**Crystals of space group Imm2: density and mean nearest-neighbour distance**

What follows is a table of density and mean nearest-neighbour distance for 9 crystals of space group Imm2, computed with PBEsol+D3(BJ) in SIESTA.

| crystal | density (g/cm³) | mean nearest-neighbour distance (Å) |
|---|---|---|
| Ga2InSb3 | 5.717 | 2.66 |
| GaIn4SbAs4 | 5.657 | 2.57 |
| GaIn4As5 | 5.605 | 2.56 |
| In3SbP2 | 5.260 | 2.58 |
| AlIn2As2P | 4.824 | 2.50 |
| BaSi6N8 | 3.906 | 1.79 |
| SrSi6N8 | 3.513 | 1.78 |
| CaSi6N8 | 3.092 | 1.77 |
| Al2BP3 | 2.570 | 2.11 |

- The density ranges from 2.570 g/cm³ for Al2BP3 up to 5.717 g/cm³ for Ga2InSb3.
- As a rough guide, the crystals whose mean nearest-neighbour distance is larger are mostly also the ones whose density is higher.
- An example that does not fit is Al2BP3, whose mean nearest-neighbour distance of 2.11 Å is larger than the 1.78 Å of SrSi6N8, while its density, at 2.570 g/cm³, is lower than the 3.513 g/cm³ of SrSi6N8.